Here we give the band gaps for 12 crystals of two elements. These are calculated values, obtained with LDA in ABINIT 10.8.3. The structures were not relaxed with the method used for these calculations. They come from an earlier relaxation with HSE06+D3. The mean atomic mass column needs no calculation, since it is fixed by the formula of each crystal.

| crystal | mean atomic mass (u) | band gap (eV) |
|---|---|---|
| Te2C (rutile) | 89.07 | 1.057 |
| RuO4 (C2/c) | 33.01 | 2.676 |
| GeCl3 (R-3) | 44.75 | 3.351 |
| GaSe (R3m) | 74.35 | 0.755 |
| HfS2 (CdI2 type) | 80.87 | 1.003 |
| WS2 (R3m) | 82.65 | 1.070 |
| CO2 (P4_2/mnm) | 14.67 | 6.341 |
| ZrS2 (CdI2 type) | 51.78 | 0.865 |
| CO2 (rutile) | 14.67 | 6.342 |
| MoS2 (P6_3/mmc) | 53.36 | 0.889 |
| CO2 (Cmce) | 14.67 | 6.349 |
| SO2 (Aea2) | 21.35 | 2.853 |

The largest band gap in the table, 6.349 eV, is found for CO2 (Cmce). At the other end, GaSe has the smallest band gap, 0.755 eV. Crystals with a higher mean atomic mass tend to have a smaller band gap, though not without exceptions. The rule does not hold for every pair. Although WS2 has the higher mean atomic mass (82.65 u, compared with 51.78 u for ZrS2), its band gap of 1.070 eV is larger than the 0.865 eV of ZrS2. Te2C and GaSe also go against the tendency: Te2C has the higher mean atomic mass (89.07 u against 74.35 u), yet its band gap is larger than that of GaSe (1.057 eV against 0.755 eV). The 5 crystals that contain oxygen have a mean band gap of 4.912 eV, compared with 1.284 eV for the rest.